For 7 crystals that contain nitrogen we calculated the longitudinal speed of sound, formation energy, mean nearest-neighbour distance and Young's modulus with SevenNet-l3i5, using SevenNet 0.13.0. The results are collected in the table below.

| crystal | structure | longitudinal speed of sound (km/s) | formation energy (eV/atom) | mean nearest-neighbour distance (Å) | Young's modulus (GPa) |
|---|---|---|---|---|---|
| Hf3CrN4 | Pm-3m | 5.52 | -1.44 | 2.235 | 250.98 |
| ZrN | rock salt | 7.51 | -1.72 | 2.307 | 310.67 |
| ZrHf3N4 | Pm-3m | 5.90 | -1.77 | 2.277 | 311.31 |
| Si3Pb3N8 | R3 | 5.14 | 0.23 | 1.851 | 104.95 |
| AlIn6N7 | C2/m | 5.52 | 0.13 | 2.226 | 179.76 |
| ZrCrN2 | P-6 | 6.62 | -0.63 | 2.061 | 114.71 |
| TiMoCN | P4/mmm | 8.03 | -0.71 | 2.138 | 303.60 |

The Young's modulus broadly decreases as the formation energy increases across the table. AlIn6N7 and ZrCrN2 depart from this pattern: with 0.13 eV/atom against -0.63 eV/atom, AlIn6N7 has the higher formation energy, yet its Young's modulus of 179.76 GPa is higher than the 114.71 GPa found for ZrCrN2.

Of the crystals in the table, 3 contain zirconium. Their mean formation energy is -1.37 eV/atom, whereas the remaining crystals average -0.45 eV/atom. The highest formation energy in the table is that of Si3Pb3N8 (0.23 eV/atom), and the lowest is that of ZrHf3N4 (-1.77 eV/atom).